# Calculated minimum direct gaps of crystals of space group P3m1 that contain germanium

The table below lists the minimum direct gaps of 7 crystals of space group P3m1 that contain germanium, calculated with HSE06@PBE in GPAW. All geometries come from an earlier relaxation with PBEsol. Mean atomic mass in the table comes from the chemical formula, not from the calculations.

```
crystal	minimum direct gap (eV)	mean atomic mass (u)
Si5GeC6	4.123	23.76
Si15Ge	1.570	30.87
Si5Ge	2.097	35.51
Si2GeC3	4.101	27.47
Si3Ge	1.289	39.22
CaGaGeH	1.574	45.86
MgGePN	2.759	35.48
```

The largest minimum direct gap in the table belongs to Si5GeC6 (4.123 eV), the smallest to Si3Ge (1.289 eV). By and large, mean atomic mass decreases as minimum direct gap increases across these crystals. Compare Si5Ge with Si15Ge. The minimum direct gap of Si5Ge is larger (2.097 eV against 1.570 eV), yet its mean atomic mass (35.51 u) is higher than that of Si15Ge (30.87 u). For Si15Ge and CaGaGeH, minimum direct gap is almost identical at 1.570 eV and 1.574 eV, whereas mean atomic mass differs clearly, at 30.87 u and 45.86 u.